**Calculated surface energy and work function for films with (010) faces**

The table below lists 16 films with (010) faces with their surface energy and work function. All of these values come from LDA calculations run in GPAW.

```json
[
  {"crystal": "W3Si4Ge2(010)", "crystal structure": "C2/m", "film": "4.6 Å", "surface energy (J/m²)": 2.3, "work function (eV)": 4.920},
  {"crystal": "WSiGe(010)", "crystal structure": "Cmmm", "film": "8.0 Å", "surface energy (J/m²)": 2.1, "work function (eV)": 4.599},
  {"crystal": "TaSiGe(010)", "crystal structure": "Fdd2", "film": "10.9 Å", "surface energy (J/m²)": 2.1, "work function (eV)": 4.593},
  {"crystal": "Si4GeC(010)", "crystal structure": "Imm2", "film": "7.3 Å", "surface energy (J/m²)": 1.4, "work function (eV)": 4.945},
  {"crystal": "CaSn(010)", "crystal structure": "Cmcm", "film": "5.6 Å", "surface energy (J/m²)": 0.5, "work function (eV)": 2.730},
  {"crystal": "TiSi2(010)", "crystal structure": "Fddd", "film": "6.1 Å", "surface energy (J/m²)": 2.2, "work function (eV)": 4.910},
  {"crystal": "ZrAs2(010)", "crystal structure": "Pnma", "film": "3.6 Å", "surface energy (J/m²)": 1.3, "work function (eV)": 4.645},
  {"crystal": "TiTaAl4(010)", "crystal structure": "Amm2", "film": "3.9 Å", "surface energy (J/m²)": 2.1, "work function (eV)": 4.386},
  {"crystal": "PtSi(010)", "crystal structure": "Pnma", "film": "3.6 Å", "surface energy (J/m²)": 1.5, "work function (eV)": 5.168},
  {"crystal": "Pt2SiGe(010)", "crystal structure": "Pmc2_1", "film": "11.9 Å", "surface energy (J/m²)": 2.1, "work function (eV)": 4.916},
  {"crystal": "ScCoSi(010)", "crystal structure": "Pnma", "film": "7.9 Å", "surface energy (J/m²)": 2.4, "work function (eV)": 4.379},
  {"crystal": "TaNbN2(010)", "crystal structure": "Imm2", "film": "4.3 Å", "surface energy (J/m²)": 4.0, "work function (eV)": 5.072},
  {"crystal": "TiO(010)", "crystal structure": "C2/m", "film": "8.2 Å", "surface energy (J/m²)": 1.6, "work function (eV)": 3.054},
  {"crystal": "Al5Cu2(010)", "crystal structure": "P-1", "film": "17.0 Å", "surface energy (J/m²)": 1.2, "work function (eV)": 4.351},
  {"crystal": "TiCoNi2Si2(010)", "crystal structure": "Pmc2_1", "film": "20.5 Å", "surface energy (J/m²)": 2.6, "work function (eV)": 4.304},
  {"crystal": "ZrTiSi2(010)", "crystal structure": "Pmc2_1", "film": "5.1 Å", "surface energy (J/m²)": 2.6, "work function (eV)": 4.152}
]
```

The work function is largest for PtSi(010) (5.168 eV) and smallest for CaSn(010) (2.730 eV). If you look for a relation between the surface energy and the work function here, you won't find a clear one. If we split the table, the 10 crystals that contain silicon average 4.689 eV in work function, and the others average 4.040 eV.